### Calculated volume per atom and density of states near the Fermi level of crystals that contain hafnium

Listed here are 9 crystals that contain hafnium together with their volume per atom and density of states near the Fermi level. The calculations used WC as implemented in Quantum ESPRESSO 7.5.

| crystal | structure | volume per atom (Å³) | DOS within 0.2 eV of the Fermi level (states/eV per atom) |
|---|---|---|---|
| HfTiCN | P4/mmm | 10.83 | 0.3 |
| MgHf | WC type | 21.29 | 0.7 |
| HfNbMo2C2 | P3m1 | 13.48 | 0.4 |
| HfZn2 | cubic Laves | 15.75 | 1.2 |
| Y3HfN4 | Cmmm | 13.44 | 0.1 |
| HfCo2Si2 | I4/mmm | 13.03 | 0.5 |
| HfTiSi | P4/nmm | 16.82 | 0.8 |
| Hf3TaC4 | Pm-3m | 11.93 | 0.2 |
| HfTiB4 | P6/mmm | 9.08 | 0.1 |

As a rule, the entries with a larger volume per atom are also those with a higher density of states near the Fermi level. The trend does not hold for Y3HfN4 and HfTiCN. Although the volume per atom of Y3HfN4 is larger (13.44 Å³ versus 10.83 Å³), its density of states near the Fermi level is lower (0.1 states/eV per atom versus 0.3 states/eV per atom). The volume per atom is largest for MgHf and smallest for HfTiB4, at 21.29 Å³ and 9.08 Å³ respectively.